**Table of mean nearest-neighbour distance and density for crystals that contain lithium**

Using MACE, I obtained the mean nearest-neighbour distance and density of 15 crystals that contain lithium at the MACE-MPA-0 level. These calculated values are listed in the table.

| crystal | structure | mean nearest-neighbour distance (Å) | density (g/cm³) |
|---|---|---|---|
| Li2GaPd | F-43m | 2.644 | 5.545 |
| NaLiMn2S4 | Pm | 2.294 | 2.540 |
| Li4Mg3Hg | Im-3m | 2.925 | 3.246 |
| LiLa2TaO6 | P2_1/c | 2.102 | 7.006 |
| NaLi7B4O10 | P1 | 1.611 | 2.103 |
| Li4IBr3 | Pm-3m | 2.838 | 3.583 |
| NaLiTi4O6 | P-3m1 | 2.120 | 4.405 |
| Li3Pd | Cu3Au type | 2.770 | 3.515 |
| Na5Li3O4 | P-43m | 2.287 | 2.192 |
| Li2ICl | R-3m | 2.775 | 3.250 |
| LiZn3SbO6 | R-3c | 2.006 | 5.249 |
| CsLiCl2 | P4/nmm | 2.721 | 2.961 |
| LiTa2AgO6 | R-3 | 2.051 | 8.060 |
| Li2SbOF5 | P3_1 | 1.945 | 3.831 |
| Li2CdSiTe4 | I-4 | 2.647 | 4.351 |

The mean nearest-neighbour distances and densities in the table do not vary together in any evident manner. I find the largest mean nearest-neighbour distance for Li4Mg3Hg (2.925 Å) and the smallest mean nearest-neighbour distance for NaLi7B4O10 (1.611 Å). A similar density does not imply a similar mean nearest-neighbour distance here. The density of NaLiTi4O6 is 4.405 g/cm³ and that of Li2CdSiTe4 is 4.351 g/cm³, but their mean nearest-neighbour distances are 2.120 Å and 2.647 Å.